The band gap, density and mean nearest-neighbour distance in this table belong to 8 crystals of space group P3 and result from calculations with PBEsol in VASP 6.6.1. Unlike the other columns, the mean atomic mass comes from the chemical formula, not from a calculation.

```
crystal	band gap (eV)	density (g/cm³)	mean atomic mass (u)	mean nearest-neighbour distance (Å)
Si3SnO8	3.4	2.600	27.6	1.64
HfSi3O8	5.1	2.919	32.6	1.64
Hf4Ta5NbSi6	0.0	11.737	117.5	2.63
Ta3Nb2CrN6	0.0	11.002	72.1	2.06
ZrSi3O8	5.2	2.257	25.3	1.65
Si6Ge2Sn3C	0.0	4.411	56.8	2.25
TiSi3O8	4.3	2.033	21.7	1.63
Mg6TeSeS4	2.6	2.700	40.1	2.48
```

You can see a tendency for the density to be higher where the mean atomic mass is higher. Compare Mg6TeSeS4 and HfSi3O8: the mean atomic mass is 40.1 u for Mg6TeSeS4 and 32.6 u for HfSi3O8, while the density is 2.700 g/cm³ and 2.919 g/cm³. So Mg6TeSeS4 has the higher mean atomic mass but a lower density. Although the atoms of Mg6TeSeS4 are heavier, it is the less dense of the two, because they take up more room: 24.64 Å³ per atom against 18.52 Å³ for HfSi3O8. Go down the group in TiSi3O8 2.033 g/cm³, ZrSi3O8 2.257 g/cm³, HfSi3O8 2.919 g/cm³, and the density increases each time.

Expect the band gaps here to be smaller than measured values, as is usual for PBEsol.